**Survey of maximum gap near the Fermi level, distance to the site's neighbours and change in volume per atom across point defects in crystals that contain tellurium**

Listed below are the maximum gap near the Fermi level, distance to the site's neighbours and change in volume per atom of 10 point defects in crystals that contain tellurium, as obtained from calculations at the PBEsol level with the unnamed code.

```
crystal      crystal structure                                        defect  max. gap near the Fermi level (eV)  mean distance to neighbours (Å)  change in volume (%)
Sc6TeO12                   R-3                    In-doped, cell of 38 atoms                                 3.3                             2.18                  0.87
MgZn4Te2Se3                 Cm                                      16.7% As                                 1.1                             2.39                 -0.38
ZnTe               zinc blende                                      12.5% Cd                                 1.1                             2.75                  2.71
Zn5CdTeSe5                  Cm                                        10% Cu                                 0.8                             2.39                 -1.22
LiInTe2                  I-42d                    Pb-doped, cell of 32 atoms                                 0.7                             3.09                  4.16
Ga2TeSe2                I4_1md                    Ge-doped, cell of 40 atoms                                 0.7                             2.60                  0.10
Pb5Te3Se2                 R-3m                    Na-doped, cell of 30 atoms                                 0.7                             3.08                 -1.10
Ge2TeS                      Cm  25% I, −2% biaxial strain in the (100) plane                                 0.5                             2.99                 10.11
In4CuAg3Te8                P-4                    Zr-doped, cell of 32 atoms                                 0.3                             2.78                  0.18
CdCuAgSiTe4                I-4                                      12.5% Pb                                 0.2                             3.05                  2.50
```

- On the whole, a larger distance to the site's neighbours is accompanied by a smaller maximum gap near the Fermi level.
- Pb-doped LiInTe2 and Zr-doped In4CuAg3Te8 go against this tendency. Pb-doped LiInTe2 has the larger distance to the site's neighbours of the two (3.09 Å against 2.78 Å). Yet its maximum gap near the Fermi level is larger: 0.7 eV against 0.3 eV.
- The largest maximum gap near the Fermi level in the table belongs to In-doped Sc6TeO12, with 3.3 eV. At the other end of the range lies CdCuAgSiTe4 with 12.5% Pb, with 0.2 eV.